### Numerical experiment: formation energy, elastic constant C12 and Debye temperature of crystals of space group P-6m2

PET-OMAD-S calculations in UPET supplied the formation energy, elastic constant C12 and Debye temperature of the 11 crystals of space group P-6m2 in the following table.

\begin{tabular}{lrrr}
\hline
crystal & formation energy (eV/atom) & C12 (GPa) & elastic Debye temperature (K) \\
\hline
VMo3N4 & -0.77 & 189.3 & 673.7 \\
SiSn & 0.13 & 43.3 & 283.1 \\
TiMoSiGe & -0.37 & 106.1 & 412.9 \\
Cs2GeCS & 0.27 & 23.2 & 209.9 \\
Zr2HfNbN4 & -1.78 & 154.7 & 573.6 \\
ZrHf3N4 & -1.92 & 153.8 & 511.0 \\
ZrAlWC & -0.41 & 88.9 & 452.0 \\
MgTiIn2N4 & -0.49 & 179.3 & 423.5 \\
Zr3HfAlN3 & -1.61 & 103.3 & 518.7 \\
Pd2BiAs & -0.26 & 112.9 & 132.4 \\
Mo2AsP & -0.53 & 118.8 & 477.8 \\
\hline
\end{tabular}

The Debye temperature and the formation energy broadly run against each other: crystals whose Debye temperature is higher mostly have a lower formation energy. An exception is VMo3N4: its Debye temperature is higher than that of ZrHf3N4 (673.7 K against 511.0 K), yet its formation energy is higher (-0.77 eV/atom against -1.92 eV/atom). The highest formation energy belongs to Cs2GeCS (0.27 eV/atom) and the lowest to ZrHf3N4 (-1.92 eV/atom).